### Values of mean nearest-neighbour distance and formation energy in a set of crystals of three elements

We calculated the mean nearest-neighbour distance and formation energy of 8 crystals of three elements with LDA+SOC, using VASP, and list them in the following table. The mean atomic mass was obtained from the formula of each crystal, not calculated.

| crystal | structure | mean atomic mass (u) | mean nearest-neighbour distance (Å) | formation energy (eV/atom) |
|---|---|---|---|---|
| VMoC2 | P-3m1 | 42.7 | 2.113 | −0.129 |
| TaVC2 | P-3m1 | 64.0 | 2.146 | −0.214 |
| MgSnP2 | R3m | 51.2 | 2.473 | −0.229 |
| Ta2RuW | Heusler | 161.7 | 2.732 | −0.244 |
| Ta2WMo | Heusler | 160.4 | 2.757 | −0.143 |
| MgSnSb2 | R3m | 96.6 | 2.759 | −0.061 |
| TiTa2W | Heusler | 148.4 | 2.766 | −0.030 |
| MgSnBi2 | R3m | 140.2 | 2.851 | 0.044 |

The highest formation energy in the table belongs to MgSnBi2 (0.044 eV/atom), the lowest formation energy to Ta2RuW (−0.244 eV/atom). A larger mean nearest-neighbour distance mostly goes with a higher formation energy, though not in every case. Exceptions exist. One is Ta2RuW, whose mean nearest-neighbour distance of 2.732 Å is larger than the 2.113 Å of VMoC2, while its formation energy of −0.244 eV/atom is lower than the −0.129 eV/atom of VMoC2. Ta2RuW and MgSnSb2 nearly match in mean nearest-neighbour distance (2.732 Å, 2.759 Å) but not in formation energy (−0.244 eV/atom, −0.061 eV/atom).